Here you find 11 crystals of space group Imma with their volume per atom, transverse speed of sound and Young's modulus, each calculated with SevenNet-l3i5 in SevenNet 0.13.0.

| crystal | volume per atom (Å³) | transverse speed of sound (km/s) | Young's modulus (GPa) |
|---|---|---|---|
| K2Mg2SbAs | 30.46 | 2.02 | 31 |
| BaSrCl2F2 | 22.48 | 2.03 | 44 |
| TiCoIr | 14.07 | 2.29 | 168 |
| ScFeCo | 13.68 | 2.30 | 92 |
| CoRh | 12.49 | 2.83 | 223 |
| TiMoN | 12.15 | 3.51 | 235 |
| GaBiO3 | 12.09 | 2.52 | 152 |
| CdAl2O4 | 10.95 | 3.90 | 200 |
| MgZnGeO4 | 10.60 | 3.86 | 196 |
| MgAlGaO4 | 10.27 | 4.37 | 211 |
| TiVC2 | 9.58 | 5.45 | 392 |

Of all entries, TiVC2 shows the highest transverse speed of sound (5.45 km/s) and K2Mg2SbAs the lowest (2.02 km/s). Sort the table by transverse speed of sound, and the volume per atom mostly decreases along it. Compare CoRh and GaBiO3: the transverse speed of sound is 2.83 km/s for CoRh and 2.52 km/s for GaBiO3, while the volume per atom is 12.49 Å³ and 12.09 Å³. So CoRh has the higher transverse speed of sound but a larger volume per atom. The mean transverse speed of sound is 2.47 km/s for the 3 crystals that contain cobalt and 3.46 km/s for the rest. Not every crystal here is known to exist. Calculations of this kind do not show which ones can be made.